Crystals with the wurtzite structure: effective electron mass and minimum direct gap

The table lists the effective electron mass and minimum direct gap of 6 crystals with the wurtzite structure, calculated with PBE+D3(BJ) in PySCF 2.15.1. Structures: relaxed with PBEsol before these calculations.

| crystal | electron mass (mₑ) | minimum direct gap (eV) |
|---|---|---|
| BP | 0.340 | 2.8 |
| AlP | 0.316 | 2.5 |
| AlN | 0.310 | 4.3 |
| GaP | 0.181 | 1.4 |
| GaN | 0.170 | 1.9 |
| InP | 0.058 | 0.7 |

At the extremes of effective electron mass stand BP with 0.340 mₑ and InP with 0.058 mₑ. Broadly, effective electron mass and minimum direct gap rise together, so a larger effective electron mass usually means a larger minimum direct gap. Compare BP and AlN: the effective electron mass is 0.340 mₑ against 0.310 mₑ, so larger for BP, but the minimum direct gap of BP, 2.8 eV, is smaller than the 4.3 eV of AlN. Replacing one element by the next in its group lowers the effective electron mass each time: BP 0.340 mₑ, AlP 0.316 mₑ, GaP 0.181 mₑ, InP 0.058 mₑ. AlP and AlN have nearly the same effective electron mass (0.316 mₑ, 0.310 mₑ) but clearly different minimum direct gaps (2.5 eV, 4.3 eV).